A table of crystals that contain carbon: maximum zone-centre phonon frequency without LO shift, density, mean nearest-neighbour distance and formation energy

For each of 11 crystals that contain carbon, the table gives the maximum zone-centre phonon frequency without LO shift, density, mean nearest-neighbour distance and formation energy, computed with SevenNet-l3i5 using the SevenNet 0.13.0 code.

```
crystal	max. phonon at Γ, no LO shift (cm⁻¹)	density (g/cm³)	mean nearest-neighbour distance (Å)	formation energy (eV/atom)
Si5SnPbC5 (Pm)	934	4.9	1.9642	0.20
TiCr4CN4 (P3m1)	813	6.3	2.0178	-0.58
HfNbC2 (P-6m2)	741	10.3	2.2800	-0.64
Ti3SiC4 (P-43m)	734	3.6	1.9755	-0.13
VRuCN (P3m1)	726	7.6	2.0319	-0.17
TiTaC (P3m1)	641	9.7	2.1434	-0.67
Nb5C2N3 (R-3m)	615	7.8	2.2092	-0.78
SrNb2C2 (P2/m)	588	5.5	2.2639	0.12
ZrTaSiC (R3m)	553	8.6	2.3605	-0.71
Cd2Sn2C3 (R3m)	544	7.0	2.2333	0.99
Ge7C (P-43m)	504	5.1	2.2359	0.28
```

The density spans the range from 3.6 g/cm³ for Ti3SiC4 to 10.3 g/cm³ for HfNbC2. The density and the formation energy pull in opposite directions for most of these crystals, a higher density generally coming with a lower formation energy. The trend is not without exceptions. The density of Cd2Sn2C3 is higher than that of Ti3SiC4, 7.0 g/cm³ compared with 3.6 g/cm³, but the formation energy of Cd2Sn2C3 is higher: 0.99 eV/atom against -0.13 eV/atom. Not all of these crystals have necessarily been made, and calculations like these cannot show whether they can be. Some exist only in theory.